**Calculated minimum direct gaps for crystals of two elements**

In this example, VASP and PBE+D4 were used to calculate the minimum direct gaps for 15 crystals of two elements, and the results are collected in the table below. For the geometry, the structures were taken as relaxed earlier with PBE. The column with the mean atomic mass is worked out from the formula and is not an output of the calculations.

| crystal | structure | minimum direct gap (eV) | mean atomic mass (u) |
|---|---|---|---|
| In2Se3 | Imm2 | 0.288 | 93.3 |
| Bi2Se3 | Pnma | 0.958 | 131.0 |
| CdS | wurtzite | 1.101 | 72.2 |
| AgI | zinc blende | 1.345 | 117.4 |
| GaP | zinc blende | 1.592 | 50.3 |
| GaN | wurtzite | 1.713 | 41.9 |
| Ga2O3 | C2/m | 2.011 | 37.5 |
| ZnS | P6_3mc | 2.031 | 48.7 |
| BaSe | rock salt | 2.240 | 108.2 |
| AlP | wurtzite | 2.349 | 29.0 |
| Si3N4 | Fd-3m | 3.375 | 20.0 |
| La2O3 | P-3m1 | 3.977 | 65.2 |
| Si3N4 | P31c | 4.717 | 20.0 |
| Al2O3 | C2/m | 4.779 | 20.4 |
| KCl | CsCl type | 5.061 | 37.3 |

As a general pattern, the minimum direct gap tends to be smaller where the mean atomic mass is higher. Some crystals may not follow it. Exceptions do occur, such as BaSe compared with GaP. With 108.2 u against 50.3 u, BaSe has the higher mean atomic mass, but its minimum direct gap (2.240 eV) is larger than that of GaP (1.592 eV). For a further exception, take La2O3 and Ga2O3. You would expect La2O3, with the higher mean atomic mass of 65.2 u against 37.5 u, to follow the trend. Its minimum direct gap, however, is larger: 3.977 eV for La2O3 compared with 2.011 eV for Ga2O3. The 3 crystals that contain selenium have a mean minimum direct gap of 1.162 eV. For the others, the mean is 2.838 eV.